# Calculated values of density of states near the Fermi level and maximum shift of a host atom for hydrogen interstitials in crystals that contain phosphorus

The table lists the density of states near the Fermi level and maximum shift of a host atom of 7 hydrogen interstitials in crystals that contain phosphorus, calculated with PBEsol in VASP.

| crystal | crystal structure | defect | DOS within 0.4 eV of the Fermi level (states/eV per atom) | max. shift of a host atom (Å) |
|---|---|---|---|---|
| TaWMoP3 | P3m1 | H interstitial, cell of 25 atoms | 0.399 | 0.028 |
| In2PN | R3m | H interstitial, cell of 29 atoms | 0.114 | 0.688 |
| SnP | rock salt | H interstitial, cell of 33 atoms | 0.326 | 0.296 |
| InBP2 | R3m | H interstitial, cell of 29 atoms | 0.152 | 1.068 |
| TaWMo4P6 | Pmm2 | H interstitial, cell of 25 atoms | 0.395 | 0.029 |
| KSrNbPO6 | F-43m | H interstitial, cell of 41 atoms | 0.315 | 0.384 |
| TiP | P6_3/mmc | H interstitial, cell of 33 atoms | 0.389 | 0.166 |

Where the density of states near the Fermi level was higher, the maximum shift of a host atom was usually smaller. The H interstitial in InBP2 (density of states near the Fermi level 0.152 states/eV per atom, maximum shift of a host atom 1.068 Å) and the H interstitial in In2PN (density of states near the Fermi level 0.114 states/eV per atom, maximum shift of a host atom 0.688 Å) did not fit: the crystal with the higher density of states near the Fermi level had the larger maximum shift of a host atom.